## Computed mean nearest-neighbour distance, minimum direct gap, formation energy and density of crystals that contain oxygen

The following data cover 16 crystals that contain oxygen. For each, the table gives the mean nearest-neighbour distance, minimum direct gap, formation energy and density, calculated with PBEsol in VASP.

| crystal | structure | mean nearest-neighbour distance (Å) | minimum direct gap (eV) | formation energy (eV/atom) | density (g/cm³) |
|---|---|---|---|---|---|
| Sr5Se4O | I4/mmm | 2.858 | 1.74 | -2.091 | 4.6 |
| Sr2ZnMoO6 | Fm-3m | 2.099 | 2.32 | -2.452 | 5.8 |
| MgSb2O6 | P4_2/mnm | 2.002 | 1.22 | -1.884 | 5.9 |
| Hf2N2O | C2/c | 2.075 | 2.03 | -2.326 | 10.9 |
| LaY5Al2O12 | Cm | 1.994 | 4.50 | -3.532 | 5.2 |
| Mg2P2O7 | C2/m | 1.629 | 5.59 | -2.654 | 3.1 |
| SrHfTiSnO6 | F-43m | 2.132 | 2.53 | -2.901 | 6.9 |
| Au2MoO4 | spinel | 1.981 | 0.32 | -0.722 | 9.1 |
| Li4SnO4 | P-1 | 1.949 | 2.57 | -1.898 | 3.7 |
| ZrHfTi2O8 | Imm2 | 1.965 | 2.53 | -3.333 | 6.0 |
| TaVO5 | P-1 | 1.800 | 1.80 | -2.595 | 6.7 |
| ZrHf2O6 | C222 | 1.939 | 4.67 | -3.252 | 4.1 |
| Li4GeO4 | Cmcm | 1.845 | 4.22 | -2.065 | 3.2 |
| BaO2 | Cmmm | 1.904 | 2.13 | -1.901 | 5.8 |
| YNbO4 | C2/m | 1.965 | 3.88 | -3.204 | 4.5 |
| Ba2GeSnO6 | P4/mmm | 2.133 | 0.54 | -2.264 | 7.1 |

The minimum direct gap and the density tend to run in opposite directions here. Where the minimum direct gap is larger, the density is mostly lower. Compare SrHfTiSnO6 with Sr5Se4O: the minimum direct gap of SrHfTiSnO6 is larger (2.53 eV against 1.74 eV), while its density is higher (6.9 g/cm³ against 4.6 g/cm³). This runs against the tendency.